We calculated the density and maximum atomic spin moment of 6 crystals that contain zirconium with RPBE, using SIESTA 5.4.2. The values are collected below.

| crystal | density (g/cm³) | max. spin moment of an atom (μB) |
|---|---|---|
| ZrMnF6 (Fm-3m) | 2.921 | 4.67 |
| ZrCrF6 (Fm-3m) | 2.954 | 3.72 |
| ZrCoF6 (Fm-3m) | 3.151 | 2.71 |
| ZrNiF6 (Fm-3m) | 3.206 | 1.74 |
| Zr3CoPd2Ge3 (Amm2) | 8.114 | 0.69 |
| ZrRuPb2O6 (P4mm) | 8.310 | 1.31 |

ZrRuPb2O6 has the highest density, at 8.310 g/cm³. ZrMnF6 has the lowest, at 2.921 g/cm³. Sorting by maximum atomic spin moment roughly reverses the order by density: a larger maximum atomic spin moment mostly goes with a lower density. An exception appears with ZrRuPb2O6, whose maximum atomic spin moment of 1.31 μB exceeds that of Zr3CoPd2Ge3 (0.69 μB). Its density, 8.310 g/cm³, is nevertheless higher than that of Zr3CoPd2Ge3, 8.114 g/cm³.